The following table summarizes the surface energy, ionisation energy and band gap of 13 films that contain oxygen, as calculated with CP2K 2026.2 at the PBE level.

```
crystal,crystal structure,film,surface energy (J/m²),ionisation energy (eV),band gap (eV)
MgO(001),Pm-3n,9.4 Å,2.20,4.27,0.509
LaTaO4(100),I-4m2,10.0 Å,0.54,5.23,2.229
Ge2N2O(010),Cmc2_1,8.8 Å,1.45,6.52,1.621
In2O3(0001),R-3c,9.8 Å,1.08,6.53,1.317
GeO2(001),P4_2/mnm,7.3 Å,2.04,7.18,0.290
ZrHfO4(010),Pc,10.6 Å,1.14,7.21,4.013
SiGeO4(010),P2_12_12,7.0 Å,1.16,7.21,2.589
HfO2(001),P2_1/c,10.5 Å,1.36,7.22,4.359
ZrGeO4(010),Cmmm,16.9 Å,1.01,7.24,0.826
BiVO4(001),I4_1/a,5.9 Å,0.30,7.36,2.588
HfSnO4(100),Cmmm,10.3 Å,0.95,7.46,0.947
SrMoGeO6(11-20),P312,5.2 Å,0.46,7.55,2.438
ZnWO4(001),P2/c,5.0 Å,0.46,7.84,3.882
```

A tendency for the ionisation energy to be lower in crystals whose surface energy is higher can be seen in the table. An exception is found for HfO2(001) and LaTaO4(100). The surface energy of HfO2(001) is higher (1.36 J/m² against 0.54 J/m²), yet its ionisation energy is higher (7.22 eV against 5.23 eV). The lowest surface energy is obtained for BiVO4(001), with 0.30 J/m², and the highest for MgO(001), with 2.20 J/m².